For 10 point defects in crystals that contain carbon, the distance to the site's neighbours and density of states near the Fermi level given below were calculated with r2SCAN using the unnamed plane-wave code.

| crystal | crystal structure | defect | mean distance to neighbours (Å) | DOS within 0.4 eV of the Fermi level (states/eV per atom) |
|---|---|---|---|---|
| LaNbInC | P6_3mc | 12.5% Al | 3.422 | 0.58 |
| MoSi5C6 | Cm | N-doped, cell of 36 atoms | 1.917 | 0.18 |
| Zr8CN7 | C2/m | S-doped, cell of 32 atoms | 2.504 | 0.29 |
| HfTi2CN2 | I4/mmm | Se-doped, cell of 30 atoms | 2.487 | 0.30 |
| Ge3C | C2/m | 16.7% Sb | 2.226 | 0.14 |
| Si7Ge4C | Cm | 12.5% Ga | 2.364 | 0.11 |
| Ta2GaC | P6_3/mmc | In-doped, cell of 32 atoms | 2.996 | 0.34 |
| TiTaCN | R3m | Sb-doped, cell of 28 atoms | 2.227 | 0.31 |
| Zr2Hf4C3N3 | Cm | 8.33% B | 2.317 | 0.20 |
| TiNbCN | R3m | 25% Cl | 2.434 | 0.41 |

Of the crystals listed, LaNbInC with 12.5% Al has the largest distance to the site's neighbours (3.422 Å) and N-doped MoSi5C6 the smallest distance to the site's neighbours (1.917 Å). A larger distance to the site's neighbours tends to go with a higher density of states near the Fermi level.

S-doped Zr8CN7 departs from this: its distance to the site's neighbours is larger than that of Sb-doped TiTaCN (2.504 Å against 2.227 Å), yet its density of states near the Fermi level is lower (0.29 states/eV per atom against 0.31 states/eV per atom). A second deviation occurs between Si7Ge4C with 12.5% Ga and N-doped MoSi5C6, where the larger distance to the site's neighbours belongs to Si7Ge4C with 12.5% Ga (2.364 Å against 1.917 Å) but the density of states near the Fermi level of Si7Ge4C with 12.5% Ga, 0.11 states/eV per atom, is lower than that of N-doped MoSi5C6, 0.18 states/eV per atom.